Computed mean nearest-neighbour distance and Young's modulus for crystals with the rock-salt structure

The table lists mean nearest-neighbour distance and Young's modulus for 12 crystals with the rock-salt structure. We compute all values with vdW-DF-cx in SIESTA.

| crystal | mean nearest-neighbour distance (Å) | Young's modulus (GPa) |
|---|---|---|
| BN | 1.752 | 790 |
| TiN | 2.113 | 484 |
| HfN | 2.260 | 400 |
| ScN | 2.241 | 391 |
| LuS | 2.668 | 127 |
| CaS | 2.833 | 104 |
| MgTe | 2.986 | 82 |
| PbS | 2.981 | 81 |
| NaF | 2.356 | 72 |
| CdTe | 3.022 | 66 |
| SnTe | 3.182 | 66 |
| NaBr | 3.000 | 30 |

SnTe has the largest mean nearest-neighbour distance in the table, at 3.182 Å, and BN the smallest, at 1.752 Å. The table shows the Young's modulus mostly running against the mean nearest-neighbour distance: larger mean nearest-neighbour distance, lower Young's modulus. Not every pair follows the pattern. For CaS and NaF, the mean nearest-neighbour distances are 2.833 Å and 2.356 Å, so CaS has the larger mean nearest-neighbour distance, yet the Young's moduli are 104 GPa and 72 GPa, and the Young's modulus of CaS is the higher one.